# Films with (110) faces and their calculated minimum direct gap, surface energy and electron affinity

We calculated the minimum direct gap, surface energy and electron affinity of 7 films with (110) faces with PBEsol as implemented in Quantum ESPRESSO 7.5, and the table that follows reports the values obtained.

```
crystal,crystal structure,film,minimum direct gap (eV),surface energy (J/m²),electron affinity (eV)
GaAs(110),zinc blende,6.0 Å,0.9,0.73,4.84
RbBr(110),rock salt,9.7 Å,3.8,0.21,1.70
CsCl(110),rock salt,14.6 Å,4.3,0.20,1.19
Sc2InN3(110),I4/mmm,4.5 Å,1.0,1.11,3.02
CsBrF(110),I4/mmm,6.1 Å,2.7,0.08,2.91
HgTe(110),zinc blende,4.6 Å,1.3,0.15,3.71
TlCuSe2(110),I-42d,6.2 Å,0.2,0.36,4.74
```

- On the whole, the electron affinity is smaller where the minimum direct gap is larger, even if not every pair of crystals follows this pattern.
- One pair that departs from this trend is GaAs(110) and TlCuSe2(110). Although the minimum direct gap of GaAs(110) is larger (0.9 eV compared with 0.2 eV), its electron affinity of 4.84 eV is larger than the 4.74 eV found for TlCuSe2(110).
- The minimum direct gap spans a range from 0.2 eV for TlCuSe2(110) up to 4.3 eV for CsCl(110).